### Net spin moments per atom for a set of crystals of space group P6_3/mmc that contain iron

The net spin moments per atom of 6 crystals of space group P6_3/mmc that contain iron were computed with CP2K, using PBE, and are shown in the following table. The mean atomic mass column needs no calculation, since it follows from the formula alone.

```
crystal  mean atomic mass (u)  net moment per atom (μB)
Fe3Sn                   71.56                     1.840
Fe3Ge                   60.04                     1.672
Fe2Si                   46.59                     1.218
FeGe                    64.24                     1.050
NbFe2                   68.20                     0.911
FeNiGe                  62.39                     0.856
```

No crystal in the table exceeds the net spin moment per atom of Fe3Sn, which is 1.840 μB, and none falls below that of FeNiGe, which is 0.856 μB. Sorting the crystals by net spin moment per atom does not bring the mean atomic mass into any recognisable order.